### Calculated minimum direct gaps of crystals of two elements

For 17 crystals of two elements, the minimum direct gaps were calculated with LDA (VWN), using FLEUR, and are collected in the table that follows. The structures on which these results rest had been relaxed with PBEsol beforehand. The mean atomic mass is given for reference. It is determined by the formula rather than by the calculations.

```
crystal,mean atomic mass (u),minimum direct gap (eV)
CdSe2 (Pa-3),90,0.7
Al2O3 (R-3c),20,6.1
BeO (wurtzite),13,7.6
Si3N4 (P6_3/m),20,4.4
NaH (rock salt),12,4.4
CuP2 (P2_1/c),42,0.8
BeS (wurtzite),21,5.0
K3Bi (Fm-3m),82,0.2
KCl (CsCl type),37,4.9
SiC (zinc blende),20,4.5
CaS (rock salt),36,2.9
SiC (wurtzite),20,3.9
SnC (zinc blende),65,0.8
Si3Ge5 (P-43m),56,0.4
ZrO2 (P4_2/nmc),41,4.1
AlAs (zinc blende),51,1.8
BaS (rock salt),85,2.1
```

The largest minimum direct gap in the table belongs to BeO (7.6 eV), the smallest to K3Bi (0.2 eV). In most cases, the crystals whose mean atomic mass is higher are those whose minimum direct gap is smaller. Consider, as a counterexample, KCl and SiC (wurtzite). The mean atomic mass is 37 u for KCl and 20 u for SiC (wurtzite), whereas the minimum direct gap is 4.9 eV and 3.9 eV, so the minimum direct gap of KCl is larger despite its higher mean atomic mass.